The following table gives minimum direct gap and electron affinity for 7 sheets that contain sulfur. The values were obtained from r2SCAN+D3(BJ)-ATM calculations performed with the unnamed plane-wave code.

```
crystal         form  minimum direct gap (eV)  electron affinity (eV)
ZrHfSn2S8   2 layers                    1.855                     5.3
SnS2        2 layers                    2.149                     5.2
ZrS3        2 layers                    1.520                     4.8
Li3AlGa2S6  3 layers                    2.788                     4.4
CaBiS2F     2 layers                    0.822                     4.2
WS2         2 layers                    1.910                     4.0
GaS         2 layers                    2.776                     3.8
```

The largest minimum direct gap in the table belongs to Li3AlGa2S6 (2.788 eV). The smallest belongs to CaBiS2F (0.822 eV). The minimum direct gap and the electron affinity of these crystals do not appear to be related in any systematic way.